## Computed maximum atomic spin moment and maximum gap near the Fermi level of selected point defects in crystals that contain oxygen

This table gives maximum atomic spin moment and maximum gap near the Fermi level for 8 point defects in crystals that contain oxygen. None of these values are measured. They come from DD-PBE0 calculations carried out in the unnamed plane-wave code. All structures used here were first relaxed with r2SCAN.

```
crystal   crystal structure                      defect  max. spin moment of an atom (μB)  max. gap near the Fermi level (eV)
WO3                  P4/nmm  Rh-doped, cell of 32 atoms                               0.9                                 0.8
BaCu2O2            I4_1/amd  Cd-doped, cell of 30 atoms                               0.1                                 1.2
BiFeO3                  R3c  Au-doped, cell of 40 atoms                               3.8                                 1.4
GeO2                 rutile  Nb-doped, cell of 24 atoms                               0.5                                 2.1
MgVO3                  Cmcm  Fe-doped, cell of 40 atoms                               3.8                                 2.3
Ca2Sn3O8               C2/m  Ga-doped, cell of 26 atoms                               0.2                                 3.7
YGaO3                  Pnma  Cd-doped, cell of 40 atoms                               0.2                                 4.3
Sc2O3                  C2/m  Cd-doped, cell of 45 atoms                               0.3                                 4.4
```

Knowing the maximum atomic spin moment of a crystal in this table tells you little about its maximum gap near the Fermi level.